**The mean nearest-neighbour distance and phonon-limited resistivity at 300 K of crystals that contain carbon**

For 10 crystals that contain carbon, the mean nearest-neighbour distance and phonon-limited resistivity at 300 K were calculated with r2SCAN using the unnamed plane-wave code, and the results are gathered in the following table. It should be kept in mind that the mean atomic mass is determined by the formula and is not an outcome of the calculations.

```
crystal          mean nearest-neighbour distance (Å)  mean atomic mass (u)  resistivity from phonons at 300 K (μΩ cm)
Ti2CN (Pmmn)                                  2.1240                  30.4                                       14.3
Ti3WC4 (I4/mmm)                               2.1581                  46.9                                       28.9
Ti3CdC (Pm-3m)                                2.2861                  53.6                                       33.7
Ni6Cu2C (Fm-3m)                               2.0006                  54.6                                        6.8
Nb4CN2 (I-4m2)                                2.1715                  58.8                                       47.6
Zr3C2 (P-3m1)                                 2.2846                  59.5                                       38.7
ZrAlWC (P-6m2)                                2.3584                  78.5                                       82.6
ZrAlWC (P6_3mc)                               2.3321                  78.5                                       41.4
TaVC (P3m1)                                   2.0894                  81.3                                       23.3
Ta3CN2 (Amm2)                                 2.0909                  97.1                                       26.1
```

In most cases, a crystal whose mean nearest-neighbour distance is larger than that of another also has the higher phonon-limited resistivity at 300 K of the two, though some pairs depart from this pattern. An exception can be seen in Ti3CdC compared with Nb4CN2, since Ti3CdC has a larger mean nearest-neighbour distance (2.2861 Å as opposed to 2.1715 Å) but a lower phonon-limited resistivity at 300 K (33.7 μΩ cm as opposed to 47.6 μΩ cm).